Each row gives the volume per atom, density and minimum direct gap of one of 11 crystals of two elements, as calculated with HISS in the unnamed code.

| crystal | structure | volume per atom (Å³) | density (g/cm³) | minimum direct gap (eV) |
|---|---|---|---|---|
| PbTe | rock salt | 34.3 | 8.10 | 1.27 |
| ZnTe | zinc blende | 28.5 | 5.63 | 2.65 |
| SiS2 | P3_221 | 21.3 | 2.40 | 4.23 |
| ZnS | wurtzite | 19.6 | 4.13 | 3.99 |
| SnO2 | rutile | 11.8 | 7.09 | 4.39 |
| GaN | wurtzite | 11.1 | 6.24 | 4.23 |
| HfO2 | P4_2/nmc | 10.9 | 10.66 | 7.23 |
| Mg2C3 | C2/m | 10.7 | 2.62 | 3.49 |
| AlN | wurtzite | 10.2 | 3.33 | 6.77 |
| MgO | rock salt | 9.2 | 3.65 | 7.95 |
| GaN | rock salt | 9.1 | 7.62 | 5.51 |

Of all entries, MgO has the largest minimum direct gap, at 7.95 eV, and PbTe the smallest, at 1.27 eV. As a rule, a larger volume per atom goes with a smaller minimum direct gap, though not in every case. An exception: SnO2, with volume per atom 11.8 Å³, has a minimum direct gap of 4.39 eV, while Mg2C3, with volume per atom 10.7 Å³, has 3.49 eV. So SnO2 has the larger volume per atom, but its minimum direct gap is larger. Likewise, HfO2 and GaN (rock salt) do not follow the trend. Of the two, HfO2 has the larger volume per atom (10.9 Å³ against 9.1 Å³), while its minimum direct gap, 7.23 eV, is larger than the 5.51 eV of GaN (rock salt).